Crystals that contain phosphorus: transverse speed of sound and estimated Vickers hardness

This entry collects transverse speed of sound and estimated Vickers hardness of 12 crystals that contain phosphorus. We calculated everything with PET-OMAD-S, using UPET. Keep in mind that these calculations say nothing about whether every crystal here can actually be made. Some exist only on paper.

| crystal | structure | transverse speed of sound (km/s) | estimated Vickers hardness (GPa) |
|---|---|---|---|
| Al3Ga2InAs4P2 | P1 | 2.9 | 5.35 |
| In4As3P | Pmm2 | 2.2 | 4.01 |
| Ga5AsP4 | I-4m2 | 3.1 | 6.58 |
| Al2SbP | R3m | 2.9 | 4.59 |
| AlGa4P4N | R3m | 3.3 | 6.86 |
| Al4AsP3 | Amm2 | 3.9 | 6.09 |
| AlInP2 | P-4m2 | 3.0 | 5.11 |
| AlGa3In2P6 | Cm | 3.0 | 5.71 |
| Al2Ga3InP6 | Cm | 3.3 | 6.03 |
| Al3AsP2 | I-4m2 | 3.8 | 6.06 |
| AlGaIn4As5P | Cm | 2.4 | 4.37 |
| AlB2P3 | Imm2 | 5.5 | 12.90 |

AlB2P3 comes out with the highest transverse speed of sound, 5.5 km/s. The lowest transverse speed of sound belongs to In4As3P, at 2.2 km/s. On the whole, crystals with a higher transverse speed of sound also have a higher estimated Vickers hardness, though not every pair follows this. Not every pair follows it. For Al4AsP3 the transverse speed of sound is 3.9 km/s and for AlGa4P4N it is 3.3 km/s, but the estimated Vickers hardness of Al4AsP3 (6.09 GPa) is lower than that of AlGa4P4N (6.86 GPa).